# Table of mean nearest-neighbour distance and maximum zone-centre phonon frequency without LO shift for crystals that contain scandium

The mean nearest-neighbour distance and maximum zone-centre phonon frequency without LO shift of 8 crystals that contain scandium are listed below. They were computed with UPET, using PET-MAD-S 1.6+D3(BJ). The mean atomic mass is not a result of the calculations. It follows from the formula.

| crystal | structure | mean atomic mass (u) | mean nearest-neighbour distance (Å) | max. phonon at Γ, no LO shift (cm⁻¹) |
|---|---|---|---|---|
| ScN | zinc blende | 29.48 | 2.0998 | 504.95 |
| CsNa2ScF6 | I4/m | 33.78 | 2.1896 | 553.79 |
| ScP | zinc blende | 37.97 | 2.5509 | 330.22 |
| YScN2 | C2/m | 40.47 | 2.2787 | 621.67 |
| ScAl2Ga3P6 | P3m1 | 41.16 | 2.3737 | 462.92 |
| Sc2In2N3F3 | C2 | 41.86 | 2.0817 | 675.48 |
| ScCuBr2Cl2 | Cm | 56.53 | 2.5073 | 323.76 |
| CsScTl2F6 | I4/m | 70.06 | 2.2475 | 505.49 |

At the top of the range in maximum zone-centre phonon frequency without LO shift stands Sc2In2N3F3, with 675.48 cm⁻¹. At the bottom stands ScCuBr2Cl2, with 323.76 cm⁻¹. In most cases, a larger mean nearest-neighbour distance goes with a lower maximum zone-centre phonon frequency without LO shift. YScN2 does not fit the pattern when set beside ScN. Its mean nearest-neighbour distance is larger (2.2787 Å against 2.0998 Å). Its maximum zone-centre phonon frequency without LO shift is higher (621.67 cm⁻¹ against 504.95 cm⁻¹). If only the 3 crystals that contain nitrogen are counted, the mean maximum zone-centre phonon frequency without LO shift is 600.70 cm⁻¹. The other crystals give a mean of 435.24 cm⁻¹. ScN and Sc2In2N3F3 are close in mean nearest-neighbour distance (2.0998 Å, 2.0817 Å). They differ clearly in maximum zone-centre phonon frequency without LO shift (504.95 cm⁻¹, 675.48 cm⁻¹).